# Worked example: lattice parameter a and density of crystals of the NiAs type

For this exercise we calculated the lattice parameter a and density of 12 crystals of the NiAs type with revTPSS, using VASP, and collected the results in the table. The mean atomic mass in the table is not a result of the calculations. It follows from the formula alone.

| crystal | a (Å) | mean atomic mass (u) | density (g/cm³) |
|---|---|---|---|
| PbTe | 4.5132 | 167 | 8.0 |
| WSb | 4.3370 | 153 | 12.0 |
| MnBi | 4.2479 | 132 | 9.9 |
| InSb | 4.1792 | 118 | 7.1 |
| PtSi | 3.6946 | 112 | 11.9 |
| ZrTe | 3.6906 | 109 | 7.8 |
| MoSb | 4.2974 | 109 | 8.6 |
| CdSe | 4.0154 | 96 | 6.9 |
| MnSb | 4.0288 | 88 | 7.6 |
| MgSe | 3.8490 | 52 | 4.2 |
| BAs | 3.2088 | 43 | 5.9 |
| SiC | 2.8481 | 20 | 4.0 |

In most cases, the crystal with the larger lattice parameter a also has the higher mean atomic mass. The tendency does not hold for MnSb and PtSi. The lattice parameter a of MnSb is larger, 4.0288 Å against 3.6946 Å, but its mean atomic mass, 88 u, is lower than that of PtSi, 112 u. The 4 crystals that contain antimony have a mean lattice parameter a of 4.2106 Å, the others one of 3.7584 Å. Of the crystals in the table, PbTe has the largest lattice parameter a, 4.5132 Å, and SiC has the smallest, 2.8481 Å.